Worked example with point defects in crystals that contain tin and their distance to the site's neighbours and change in volume per atom

For this exercise we took 11 point defects in crystals that contain tin and calculated their distance to the site's neighbours and change in volume per atom with LDA, using CP2K. The results are in the table.

```
crystal      crystal structure                                              defect  mean distance to neighbours (Å)  change in volume (%)
Si3Ge3Sn2C2                R3m                          Al-doped, cell of 30 atoms                            1.940                  −2.2
ZrSnSe3S                  P3m1  8.33% Sb, +2.4% biaxial strain in the (0001) plane                            2.974                  −1.5
Si7Sn9                      Cm                                            5.56% Ga                            2.441                  −1.3
SnSeS                   P6_3mc                                            12.5% Cl                            2.750                  −0.2
Ge4SnTe5                   R3m                                             6.67% I                            3.175                  −0.2
GeSn                      P3m1    6.25% In, +1% biaxial strain in the (0001) plane                            2.694                   0.3
Si7Sn3                     R3m                                            4.76% As                            2.493                   0.4
SnO2                        P1                                             6.25% N                            2.037                   0.5
Si2Sn                     P3m1                                            12.5% Al                            2.593                   1.3
SnTeS                     P3m1                                            8.33% Ga                            2.838                   1.5
Si4Ge7Sn                  P3m1                          Bi-doped, cell of 36 atoms                            2.734                   2.1
```

Of all the crystals, Ge4SnTe5 with 6.67% I had the largest distance to the site's neighbours (3.175 Å), while Al-doped Si3Ge3Sn2C2 had the smallest (1.940 Å). Sorting the crystals by distance to the site's neighbours did not put the change in volume per atom in any clear order. We compared GeSn with 6.25% In and Bi-doped Si4Ge7Sn, which had nearly the same distance to the site's neighbours: 2.694 Å and 2.734 Å. Their change in volume per atom came out clearly different, at 0.3 % and 2.1 %.